## Calculated effective hole mass and formation energy of crystals that contain aluminium

The table below lists the effective hole mass and formation energy of 11 crystals that contain aluminium, all calculated with r2SCAN in GPAW.

| crystal | hole mass (mₑ) | formation energy (eV/atom) |
|---|---|---|
| BeAl2C2 (P-3m1) | 0.49 | 0.147 |
| Al2SbAs (R3m) | 0.23 | -0.413 |
| AlIn5P6 (Cm) | 0.23 | -0.440 |
| AlGa4InAs6 (P3m1) | 0.18 | -0.447 |
| Al12Sb2AsP9 (Cm) | 0.32 | -0.620 |
| Al3B5N8 (Cm) | 0.71 | -1.076 |
| Sc3Al3In2N8 (Cm) | 0.53 | -1.187 |
| YAl4N5 (I4/m) | 0.47 | -1.291 |
| YSc4AlN6 (Cm) | 0.37 | -1.888 |
| BaZrAl2O6 (R32) | 1.06 | -3.117 |
| YTiAl2O6 (R3) | 6.90 | -3.272 |

- The effective hole mass is largest for YTiAl2O6 (6.90 mₑ) and smallest for AlGa4InAs6 (0.18 mₑ).
- As a rule, crystals with a higher formation energy tend to have a smaller effective hole mass, though the tendency is not strict.
- Compare BeAl2C2 with AlGa4InAs6. Although BeAl2C2 has the higher formation energy (0.147 eV/atom versus -0.447 eV/atom), its effective hole mass of 0.49 mₑ is larger than that of AlGa4InAs6, which is 0.18 mₑ.
- If we separate out the 3 crystals that contain yttrium, their mean effective hole mass comes to 2.58 mₑ, while the rest average 0.47 mₑ.